The table below lists distance to the site's neighbours and change in volume per atom for 11 cobalt-doped crystals. All values were calculated with PET-OMat-S in UPET 0.3.1.

| crystal | crystal structure | defect | mean distance to neighbours (Å) | change in volume (%) |
|---|---|---|---|---|
| Cu | fcc | Co-doped, cell of 27 atoms | 2.54 | -0.32 |
| Ca2MnFeSi2 | P-4m2 | Co-doped, cell of 24 atoms | 2.36 | -0.13 |
| BaYCu2O5 | P4/mmm | Co-doped, cell of 36 atoms | 1.96 | 0.67 |
| YPtSb | half-Heusler | Co-doped, cell of 48 atoms | 2.76 | -0.82 |
| AlGaO3 | R-3 | Co-doped, cell of 40 atoms | 1.97 | -0.79 |
| Ti2Pt2SiGe | P-4m2 | Co-doped, cell of 24 atoms | 2.46 | -1.84 |
| Ag3Pt | Cu3Au type | Co-doped, cell of 32 atoms | 2.86 | -0.38 |
| Li4NiHg2Sn | R3m | Co-doped, cell of 32 atoms | 2.69 | -0.01 |
| Ni | fcc | Co-doped, cell of 27 atoms | 2.47 | 0.03 |
| HfTiIr2Si4 | Pm | Co-doped, cell of 32 atoms | 2.57 | -0.70 |
| Si11Ge | P3m1 | Co-doped, cell of 36 atoms | 2.25 | -0.74 |

Knowing the change in volume per atom of a crystal here tells you little about its distance to the site's neighbours.